**Elemental crystals: maximum zone-centre phonon frequency without LO shift and minimum optical phonon frequency**

Calculated with r2SCAN in VASP: maximum zone-centre phonon frequency without LO shift and minimum optical phonon frequency of 14 elemental crystals.

| crystal | structure | max. phonon at Γ, no LO shift (cm⁻¹) | min. optical phonon at Γ (cm⁻¹) |
|---|---|---|---|
| Pb | hcp | 57 | 19.43 |
| Tl | hcp | 83 | 29.42 |
| Sn | Ia-3 | 172 | 41.86 |
| Sn | I4_1/amd | 127 | 48.44 |
| Pd | R-3m | 193 | 57.74 |
| Si | Cmcm | 537 | 59.32 |
| Lu | hcp | 130 | 72.50 |
| Ru | P6_3/mmc | 230 | 106.95 |
| Ni | hcp | 293 | 111.02 |
| Sb | R-3m | 160 | 112.65 |
| Sc | hcp | 236 | 127.76 |
| Ti | hcp | 172 | 147.25 |
| Rh | hcp | 245 | 151.37 |
| B | R-3m | 1193 | 487.07 |

B has the highest maximum zone-centre phonon frequency without LO shift in the table, 1193 cm⁻¹. Pb has the lowest, 57 cm⁻¹. The table shows a tendency: a higher minimum optical phonon frequency goes mostly with a higher maximum zone-centre phonon frequency without LO shift. Against the trend, Ti has a higher minimum optical phonon frequency than Si, 147.25 cm⁻¹ against 59.32 cm⁻¹, and a maximum zone-centre phonon frequency without LO shift that is lower, 172 cm⁻¹ against 537 cm⁻¹. Also against the tendency: Sb has a higher minimum optical phonon frequency than Pd (112.65 cm⁻¹ and 57.74 cm⁻¹), while its maximum zone-centre phonon frequency without LO shift is lower (160 cm⁻¹ and 193 cm⁻¹).